### Calculated band gap and mean nearest-neighbour distance of crystals that contain zinc

Using VASP at the PBE+D3(BJ) level, we calculated the band gap and mean nearest-neighbour distance of 15 crystals that contain zinc. The results are tabulated below. The calculations do not produce the mean atomic mass, which is determined by the formula of each crystal.

| crystal | band gap (eV) | mean atomic mass (u) | mean nearest-neighbour distance (Å) |
|---|---|---|---|
| ZnIn6SiN8 (P3m1) | 0.000 | 55.9 | 1.981 |
| HgZnTe2 (P3m1) | 0.000 | 130.3 | 2.695 |
| Zn3Cu3S5O (P3m1) | 0.000 | 46.9 | 2.141 |
| ZnCuCl4 (P-4m2) | 0.000 | 45.1 | 2.265 |
| Zn2BiSbN4 (I-4m2) | 0.000 | 64.7 | 2.264 |
| ZnBi2Se4 (R-3m) | 0.217 | 114.2 | 2.780 |
| Zn2TeS (P3m1) | 0.292 | 72.6 | 2.411 |
| Zn2TeSe (P3m1) | 0.530 | 84.3 | 2.502 |
| ZnSn5O6 (Cm) | 0.700 | 62.9 | 2.141 |
| MgZn2HgTe4 (P-4m2) | 0.805 | 108.3 | 2.689 |
| ZnBeTeSe (Pmm2) | 1.439 | 70.2 | 2.467 |
| ZnCdAs2S6 (C2) | 1.551 | 52.0 | 2.270 |
| ZnSnBr6 (R3) | 1.851 | 82.9 | 2.630 |
| ZnF2 (rutile) | 3.441 | 34.5 | 2.044 |
| RbZnF3 (cubic perovskite) | 3.698 | 41.6 | 2.252 |

Crystals with a larger mean nearest-neighbour distance generally have a higher mean atomic mass as well, although the trend is not without exceptions. For RbZnF3 and ZnIn6SiN8 the pattern is reversed: RbZnF3 has the larger mean nearest-neighbour distance (2.252 Å vs 1.981 Å) but the lower mean atomic mass (41.6 u vs 55.9 u). The comparison of ZnCuCl4 with ZnSn5O6 also runs counter to the trend. With 2.265 Å, ZnCuCl4 has the larger mean nearest-neighbour distance (the value for ZnSn5O6 is 2.141 Å), but its mean atomic mass of 45.1 u is lower than the 62.9 u obtained for ZnSn5O6. At 2.780 Å, the mean nearest-neighbour distance of ZnBi2Se4 is the largest in the set. At the other end, ZnIn6SiN8 has a mean nearest-neighbour distance of 1.981 Å.

Calculations of this kind do not show whether all of these crystals can be made, and some of them exist only on paper.